All outward shift of the neighbours and defect formation energy values for the 11 zinc vacancies in crystals that contain sulfur below were calculated in UPET 0.3.1 at the PET-OMat-S level.

| crystal | crystal structure | defect | mean outward shift of neighbours (Å) | defect formation energy (eV) |
|---|---|---|---|---|
| Zn5TeSeS3 | Imm2 | Zn vacancy (site 2 of 5), cell of 29 atoms | -0.31 | 1.90 |
| Zn5Te2Se2S | R3m | Zn vacancy (next to 4 Te), cell of 29 atoms | -0.23 | 1.66 |
| ZnCd3Se3S | R3m | Zn vacancy, cell of 31 atoms | -0.14 | 3.39 |
| Zn6TeSe3S2 | Pm | Zn vacancy (site 1 of 6), cell of 23 atoms | -0.09 | 2.60 |
| Zn6Se5S | Cm | Zn vacancy (site 4 of 6), cell of 23 atoms | -0.07 | 3.23 |
| Zn2CdS3 | P3m1 | Zn vacancy (site 1 of 2), cell of 23 atoms | 0.00 | 3.98 |
| MgZn2S3 | R3m | Zn vacancy (site 2 of 4), cell of 35 atoms | 0.06 | 3.96 |
| Zn2Cd3TeS4 | I-4m2 | Zn vacancy, cell of 29 atoms | 0.06 | 3.07 |
| ZnIn2S4 | – | Zn vacancy, sheet, cell of 27 atoms | 0.07 | 3.86 |
| CdZnS2 | R3m | Zn vacancy, cell of 27 atoms | 0.07 | 4.08 |
| Zn5CdSe3S3 | P3m1 | Zn vacancy (site 3 of 5), cell of 35 atoms | 0.09 | 3.61 |

Of all the crystals in the table, the Zn vacancy in Zn5CdSe3S3 shows the largest outward shift of the neighbours (0.09 Å) and the Zn vacancy in Zn5TeSeS3 the smallest (-0.31 Å). The defect formation energy and the outward shift of the neighbours tend to rise together: where the defect formation energy is higher, the outward shift of the neighbours is mostly larger too. The Zn vacancy in Zn2CdS3 and the Zn vacancy in Zn5CdSe3S3 go against this: the Zn vacancy in Zn2CdS3 has the higher defect formation energy of the two (3.98 eV against 3.61 eV), yet its outward shift of the neighbours is smaller (0.00 Å against 0.09 Å). A mean outward shift of the neighbours of -0.12 Å is found for the 6 crystals that contain selenium, against 0.05 Å for all other entries. The energies listed are for neutral defects, where atoms are exchanged with the pure elements.